Surface energy, work function and mean nearest-neighbour distance of films with (0001) faces, calculated values

The table below lists the surface energy, work function and mean nearest-neighbour distance of 11 films with (0001) faces. I calculated all values with PBE in VASP 6.6.1.

| crystal | crystal structure | film | surface energy (J/m²) | work function (eV) | mean nearest-neighbour distance (Å) |
|---|---|---|---|---|---|
| Tl(0001) | hcp | 8.3 Å | 0.275 | 3.61 | 3.481 |
| MgCd3(0001) | P6_3/mmc | 5.1 Å | 0.446 | 3.85 | 3.124 |
| Hf(0001) | hcp | 7.6 Å | 1.795 | 4.25 | 3.050 |
| ScAu3(0001) | P6_3/mmc | 7.2 Å | 1.013 | 4.28 | 2.891 |
| Ti(0001) | hcp | 18.6 Å | 1.967 | 4.40 | 2.805 |
| Te(0001) | P3_221 | 9.9 Å | 0.324 | 4.48 | 2.817 |
| Cu3Sn(0001) | P6_3/mmc | 6.5 Å | 0.917 | 4.51 | 2.656 |
| FeCo2(0001) | CdI2 type | 6.2 Å | 2.131 | 4.85 | 2.476 |
| TiPd3(0001) | P6_3/mmc | 4.5 Å | 1.537 | 4.96 | 2.539 |
| Rh2S3(0001) | R-3c | 5.3 Å | 0.901 | 5.01 | 2.236 |
| Rh(0001) | hcp | 8.8 Å | 1.987 | 5.25 | 2.675 |

- Crystals with a larger mean nearest-neighbour distance mostly have a smaller work function.
- Not every pair follows this. For Rh(0001) the mean nearest-neighbour distance is 2.675 Å and for FeCo2(0001) it is 2.476 Å, so Rh(0001) has the larger mean nearest-neighbour distance, yet the work function of Rh(0001), 5.25 eV, is larger than that of FeCo2(0001), 4.85 eV.
- I find the largest work function for Rh(0001) (5.25 eV) and the smallest for Tl(0001) (3.61 eV).